## Density and formation energy in crystals that contain hafnium

With optB88-vdW in CP2K, we calculate the density and formation energy of 15 crystals that contain hafnium and list them below.

| crystal | structure | density (g/cm³) | formation energy (eV/atom) |
|---|---|---|---|
| HfW3Si5 | Cm | 10.532 | -0.0897 |
| Hf2Ti2BrN4Cl3 | Pm | 5.175 | -1.9759 |
| HfTiN2Cl2 | P2_1/m | 5.005 | -2.0159 |
| Hf2Ti2Br3N4Cl | Pm | 5.596 | -1.9214 |
| Hf6GeSnC6 | R3m | 9.165 | -0.2466 |
| HfTa3C4 | Pmmm | 14.030 | -0.8946 |
| Hf2TiSe6 | P-3m1 | 6.581 | -1.3213 |
| Zr3HfCN3 | Amm2 | 8.613 | -1.8640 |
| ZrHfTi2Se8 | P2/m | 5.681 | -1.2949 |
| Zr2HfN3 | P-3m1 | 9.267 | -2.0171 |
| Hf2TiSe6 | C2/m | 6.619 | -1.3641 |
| HfRu | CsCl type | 13.700 | -0.8611 |
| Hf5GeN8 | Pm | 8.387 | -1.6008 |
| HfWC2 | P-6m2 | 12.096 | -0.4511 |
| ZrHfBr3Cl5 | P1 | 3.916 | -2.0026 |

The density and the formation energy mostly go up together in this table. Compare Zr2HfN3 and ZrHfTi2Se8. The density of Zr2HfN3 is higher, 9.267 g/cm³ against 5.681 g/cm³, but its formation energy is lower: -2.0171 eV/atom against -1.2949 eV/atom. Of all entries, HfTa3C4 shows the highest density (14.030 g/cm³), while ZrHfBr3Cl5 shows the lowest density (3.916 g/cm³).